# Maximum zone-centre phonon frequency without LO shift, minimum optical phonon frequency and volume per atom of crystals that contain calcium, calculated values

Below are 13 crystals that contain calcium with their maximum zone-centre phonon frequency without LO shift, minimum optical phonon frequency and volume per atom. The values were calculated with PET-MAD-S 1.6, using UPET.

| crystal | max. phonon at Γ, no LO shift (cm⁻¹) | min. optical phonon at Γ (cm⁻¹) | volume per atom (Å³) |
|---|---|---|---|
| CsKCa2Sb2 (Pmmm) | 180.13 | 22.82 | 45.683 |
| Ca2TeSe (R3m) | 224.39 | 35.08 | 39.552 |
| Ca3SbP (Pmm2) | 281.68 | 62.85 | 34.472 |
| CaPb2Cl6 (I4/mmm) | 274.30 | -38.94 | 29.669 |
| Ca4ScNbSe8 (C2/m) | 306.30 | -158.95 | 27.007 |
| Ca2Sc2As2C (P-6m2) | 397.52 | 71.44 | 23.312 |
| CaMgCl4 (P4/mmm) | 254.42 | -103.45 | 23.080 |
| Ca3Zr3Sn2C2 (P-4m2) | 602.08 | -116.61 | 21.134 |
| Ca3Hf3Cd2C2 (P-4m2) | 603.96 | -75.90 | 20.887 |
| BaCa2F6 (P-3m1) | 384.46 | 78.02 | 15.554 |
| CaNi2P2 (I4/mmm) | 338.03 | 122.26 | 14.073 |
| CaMoO4 (I4_1/a) | 862.94 | 111.84 | 12.985 |
| Ca2ZnWO6 (I4/m) | 843.05 | -139.74 | 11.679 |

The volume per atom ranges from 11.679 Å³ for Ca2ZnWO6 to 45.683 Å³ for CsKCa2Sb2. The volume per atom and the maximum zone-centre phonon frequency without LO shift mostly run opposite: where the volume per atom is larger, the maximum zone-centre phonon frequency without LO shift tends to be lower. An exception is Ca3Zr3Sn2C2: its volume per atom is larger than that of CaNi2P2 (21.134 Å³ against 14.073 Å³), yet its maximum zone-centre phonon frequency without LO shift is higher (602.08 cm⁻¹ against 338.03 cm⁻¹). The phonon table lists imaginary frequencies as negative values. Any such value shows that the structure is not stable in this form.